## Calculated band gaps of crystals of space group R-3 that contain oxygen

For 6 crystals of space group R-3 that contain oxygen we tabulate the band gaps. These are computed results, obtained with LDA using the unnamed plane-wave code. Unlike the other columns, the mean atomic mass is fixed by the formula and was not computed.

| crystal | band gap (eV) | mean atomic mass (u) |
|---|---|---|
| GaIn15O24 | 1.2 | 54.4 |
| ZnSnO3 | 1.6 | 46.4 |
| CdTiO3 | 3.1 | 41.7 |
| CaSnO3 | 3.2 | 41.4 |
| TiZnO3 | 3.1 | 32.2 |
| Al2O3 | 6.2 | 20.4 |

As a general trend, a crystal with a larger band gap tends to have a lower mean atomic mass. Compare CaSnO3 with TiZnO3. The band gap is 3.2 eV for CaSnO3 and 3.1 eV for TiZnO3, so CaSnO3 has the larger band gap, but its mean atomic mass is higher: 41.4 u against 32.2 u. Of the crystals listed, Al2O3 has the largest band gap (6.2 eV) and GaIn15O24 the smallest (1.2 eV).

Keep in mind that LDA usually underestimates band gaps compared with measurement.